Computed volume per atom, linear thermal expansion coefficient at 300 K and bulk modulus for crystals of space group P4/mmm

For 19 crystals of space group P4/mmm, we calculated the volume per atom, linear thermal expansion coefficient at 300 K and bulk modulus. The calculations used PET-OMAD-S and were carried out in UPET 0.3.1.

| crystal | volume per atom (Å³) | linear thermal expansion at 300 K (×10⁻⁶/K) | bulk modulus (GPa) |
|---|---|---|---|
| K4TeSe | 40.3 | 31.07 | 15 |
| K2BrCl | 32.9 | 42.16 | 16 |
| RbKCl2 | 32.9 | 39.80 | 17 |
| Na2BrCl | 24.2 | 43.05 | 23 |
| Sr2CaBiN | 26.0 | 18.61 | 47 |
| SrCa2SbN | 23.8 | 14.63 | 55 |
| BaSrF4 | 17.6 | 20.46 | 64 |
| Mg2SeS | 18.8 | 18.11 | 69 |
| Mg2AgAu | 17.4 | 21.43 | 77 |
| Y2AsP | 22.9 | 9.25 | 78 |
| SrCaF4 | 14.6 | 19.21 | 78 |
| Sc2SeS | 18.3 | 15.62 | 95 |
| LuTiH4 | 8.4 | 6.99 | 104 |
| ScInN2 | 11.9 | 10.38 | 182 |
| ZrInN2 | 12.4 | 10.84 | 193 |
| TiAlN2 | 9.0 | 5.52 | 226 |
| TaRh | 15.4 | 9.56 | 235 |
| VPt | 13.8 | 7.91 | 254 |
| PtIr | 14.5 | 6.66 | 298 |

Crystals with a larger volume per atom tend to have a lower bulk modulus. PtIr and LuTiH4 break the pattern. The volume per atom of PtIr, 14.5 Å³, is larger than the 8.4 Å³ of LuTiH4. Even so, its bulk modulus is higher: 298 GPa against 104 GPa.